**Crystals of space group Pm-3m: minimum direct gap, volume per atom and density**

The 7 crystals of space group Pm-3m in the table below were treated with PBEsol in Quantum ESPRESSO 7.5, and their calculated minimum direct gap, volume per atom and density are listed.

\begin{tabular}{lrrr}
\hline
crystal & minimum direct gap (eV) & volume per atom (Å³) & density (g/cm³) \\
\hline
K3SF & 2.47 & 24.81 & 2.25 \\
Mg3NCl3 & 2.44 & 16.51 & 2.78 \\
Ca3PF3 & 2.18 & 20.42 & 2.42 \\
Mg3AsN & 1.45 & 14.91 & 3.61 \\
Ca4Te3Se & 1.42 & 29.78 & 4.34 \\
Ba3GeSe4 & 1.24 & 32.59 & 5.10 \\
Rb3BrO & 0.40 & 32.22 & 3.63 \\
\hline
\end{tabular}

- Of the crystals considered, K3SF has the largest minimum direct gap, at 2.47 eV, whereas Rb3BrO, at 0.40 eV, has the smallest.
- A higher density is, on the whole, accompanied by a smaller minimum direct gap.
- Mg3NCl3 and Ca3PF3 depart from this pattern: with 2.78 g/cm³ against 2.42 g/cm³, Mg3NCl3 has the higher density, yet its minimum direct gap of 2.44 eV is larger than the 2.18 eV found for Ca3PF3.
- The density of Mg3AsN (3.61 g/cm³) is close to that of Rb3BrO (3.63 g/cm³), whereas their minimum direct gaps differ appreciably (1.45 eV and 0.40 eV).